Table: mean nearest-neighbour distance and elastic constant C11 for crystals of three elements

Below are 19 crystals of three elements with their mean nearest-neighbour distance and elastic constant C11. The values were calculated with PBEsol, using the unnamed plane-wave code.

<table>
<tr><th>crystal</th><th>structure</th><th>mean nearest-neighbour distance (Å)</th><th>C11 (GPa)</th></tr>
<tr><td>AlGaO3</td><td>R-3c</td><td>1.843</td><td>406.49</td></tr>
<tr><td>NbV5C3</td><td>P31m</td><td>2.006</td><td>451.12</td></tr>
<tr><td>MgGa3Ni4</td><td>R-3m</td><td>2.445</td><td>259.02</td></tr>
<tr><td>MnZnGe</td><td>P4/nmm</td><td>2.491</td><td>178.37</td></tr>
<tr><td>Ta2PtRu</td><td>I4/mmm</td><td>2.788</td><td>327.75</td></tr>
<tr><td>V6CN2</td><td>P-31m</td><td>1.974</td><td>471.35</td></tr>
<tr><td>ScAl3C3</td><td>P-6m2</td><td>2.012</td><td>226.52</td></tr>
<tr><td>Y3CdN</td><td>Pm-3m</td><td>2.582</td><td>175.72</td></tr>
<tr><td>Pb4Te3Se</td><td>R3m</td><td>3.067</td><td>70.22</td></tr>
<tr><td>MgGeS3</td><td>R-3</td><td>2.411</td><td>135.69</td></tr>
<tr><td>In2SiF6</td><td>Fm-3m</td><td>1.994</td><td>31.09</td></tr>
<tr><td>CoPtSi</td><td>half-Heusler</td><td>2.360</td><td>377.63</td></tr>
<tr><td>HfNbC2</td><td>P4/mmm</td><td>2.258</td><td>544.31</td></tr>
<tr><td>WGeC2</td><td>P3m1</td><td>2.000</td><td>354.05</td></tr>
<tr><td>TiNbRu2</td><td>P4/mmm</td><td>2.652</td><td>383.90</td></tr>
<tr><td>TaW2Mo</td><td>P4mm</td><td>2.739</td><td>486.38</td></tr>
<tr><td>HfNbC2</td><td>P-3m1</td><td>2.295</td><td>471.39</td></tr>
<tr><td>LiBiO3</td><td>R-3</td><td>2.096</td><td>166.25</td></tr>
<tr><td>TiNb2C3</td><td>P-3m1</td><td>2.194</td><td>582.07</td></tr>
</table>

For this set, the mean nearest-neighbour distance and the elastic constant C11 appear unrelated. Close in mean nearest-neighbour distance (2.006 Å for NbV5C3, 2.012 Å for ScAl3C3), the two differ clearly in elastic constant C11: 451.12 GPa and 226.52 GPa. Pb4Te3Se has the largest mean nearest-neighbour distance in the table (3.067 Å). The smallest mean nearest-neighbour distance belongs to AlGaO3 (1.843 Å).